# Calculated distance to the site's neighbours, maximum gap near the Fermi level and change in volume per atom of point defects in crystals that contain arsenic

Calculations with PBEsol in GPAW 26.7.0 yield the distance to the site's neighbours, maximum gap near the Fermi level and change in volume per atom of 7 point defects in crystals that contain arsenic, which the table collects.

```
crystal    crystal structure                                                               defect  mean distance to neighbours (Å)  max. gap near the Fermi level (eV)  change in volume (%)
GaAlAs2                I-4m2                                           Te-doped, cell of 32 atoms                            2.685                                0.71                 1.795
Al4AsP3                I-42m  Sn-doped, −0.5% biaxial strain in the (001) plane, cell of 32 atoms                            2.607                                0.29                 1.572
Al2GaAs3                P3m1                                                             11.1% Si                            2.411                                0.85                -0.106
GaAs             zinc blende                                           Si-doped, cell of 32 atoms                            2.410                                0.32                 0.336
AlAgAs2P2                 C2                                           Si-doped, cell of 24 atoms                            2.380                                0.82                -0.569
AlAs             zinc blende                                           Be-doped, cell of 32 atoms                            2.279                                1.30                -1.736
Na3AsS4                I-43m                                           Si-doped, cell of 32 atoms                            2.143                                1.38                -1.211
```

The distance to the site's neighbours ranges from 2.143 Å for Si-doped Na3AsS4 to 2.685 Å for Te-doped GaAlAs2. The change in volume per atom and the distance to the site's neighbours mostly rise together: crystals with a larger change in volume per atom usually show a larger distance to the site's neighbours. Si-doped GaAs and Al2GaAs3 with 11.1% Si go against this tendency: Si-doped GaAs has the larger change in volume per atom of the two (0.336 % against -0.106 %), yet its distance to the site's neighbours, 2.410 Å, is smaller than that of Al2GaAs3 with 11.1% Si, 2.411 Å.